**Calculated volume per atom, Fermi velocity and maximum zone-centre phonon frequency without LO shift for crystals of two elements**

Below are 7 crystals of two elements. For each one, the table gives volume per atom, Fermi velocity and maximum zone-centre phonon frequency without LO shift. The values come from PBE calculations in VASP 6.6.1.

```
crystal   structure  volume per atom (Å³)  mean Fermi velocity (×10⁵ m/s)  max. phonon at Γ, no LO shift (cm⁻¹)
HfAl        WC type                  19.6                            3.72                                   291
CaY       CsCl type                  35.8                            2.33                                   173
ZrAg         P4/nmm                  20.3                            4.82                                   204
CaTl      CsCl type                  29.8                            8.96                                   123
TaW2           Fmmm                  16.7                            7.53                                   188
Ta3Ag    Cu3Au type                  18.0                            3.58                                   186
Nb2N      CdI2 type                  13.8                            6.07                                   524
```

Compare maximum zone-centre phonon frequency without LO shift and volume per atom. In most cases, the crystal with the higher maximum zone-centre phonon frequency without LO shift has the smaller volume per atom. HfAl and TaW2 are one exception. The maximum zone-centre phonon frequency without LO shift of HfAl is higher (291 cm⁻¹ against 188 cm⁻¹). But its volume per atom is larger (19.6 Å³ against 16.7 Å³). The maximum zone-centre phonon frequency without LO shift ranges from 123 cm⁻¹ for CaTl to 524 cm⁻¹ for Nb2N.